### A table of electron affinity and band gap for films that contain gallium

For 12 films that contain gallium, the following table gives the electron affinity and band gap as calculated with HSE06 in VASP 6.6.1. Before these calculations, all structures were relaxed with r2SCAN.

```
crystal              crystal structure    film  electron affinity (eV)  band gap (eV)
GaInAs2(11-20)                     R3m   8.3 Å                    3.62            1.7
Ga2In3Sb2As3(11-20)                R3m   8.6 Å                    3.71            1.4
Ga3In2Sb5(100)                    Imm2   4.4 Å                    3.66            1.6
Ga3In2As5(010)                      Cm   6.2 Å                    4.39            1.0
Al2Ga3Sb4As(100)                  Imm2   8.6 Å                    3.90            1.2
Al4GaSb5(100)                     Imm2   4.4 Å                    3.52            2.0
AlGa2SbAs2(11-20)                 P3m1   4.1 Å                    3.46            2.2
Ga2InSb3(100)                    I-4m2   8.9 Å                    3.74            1.1
GaSb(110)                  zinc blende   8.8 Å                    3.72            1.2
GaHgSbTe(11-20)                    R3m   8.9 Å                    3.84            1.4
Sc5GaN6(010)                      C2/m  14.1 Å                    2.26            1.6
Ga3In2SbAs4(11-20)                 R3m   8.4 Å                    3.62            1.6
```

Looking down the electron affinity column, the largest value belongs to Ga3In2As5(010) (4.39 eV) and the smallest to Sc5GaN6(010) (2.26 eV). The electron affinity and the band gap mostly pull in opposite directions here: a larger electron affinity usually comes with a smaller band gap. GaInAs2(11-20) goes against this: its electron affinity is larger than that of Sc5GaN6(010) (3.62 eV against 2.26 eV), yet its band gap is larger (1.7 eV against 1.6 eV).